Band gaps computed for crystals that contain fluorine

This file covers 11 crystals that contain fluorine. Their band gaps are results of calculations with G0W0@PBE in VASP, not measured values. Before the present calculations, each structure was relaxed with r2SCAN. Mean atomic masses are included for reference. They follow from the formula of each crystal.

```
crystal,mean atomic mass (u),band gap (eV)
KF (rock salt),29,9.79
CaF2 (Pmc2_1),26,10.22
CdF2 (fluorite),50,5.39
InF3 (ReO3 type),43,7.59
BaTiF6 (R-3m),37,8.13
LiAsF6 (R-3),24,10.66
KCaF3 (cubic perovskite),27,9.89
Cd2HgF6 (P-3m1),60,4.00
NbO2F (P4/mmm),36,2.22
RbAsF6 (R-3),34,10.60
BaCdPF (P4/nmm),75,1.86
```

Crystals with a higher mean atomic mass tend to have a smaller band gap, although the relation is not strict. CdF2 and NbO2F run against the tendency: with a mean atomic mass of 50 u against 36 u, CdF2 has the higher mean atomic mass, whereas its band gap, 5.39 eV against 2.22 eV, is larger. A further exception concerns RbAsF6 and KCaF3. RbAsF6 has the higher mean atomic mass (34 u against 27 u), yet its band gap is larger (10.60 eV against 9.89 eV). Values of the band gap lie between 1.86 eV, for BaCdPF, and 10.66 eV, for LiAsF6. Separating the 3 crystals that contain cadmium from the others gives mean values of the band gap of 3.75 eV and 8.64 eV, respectively.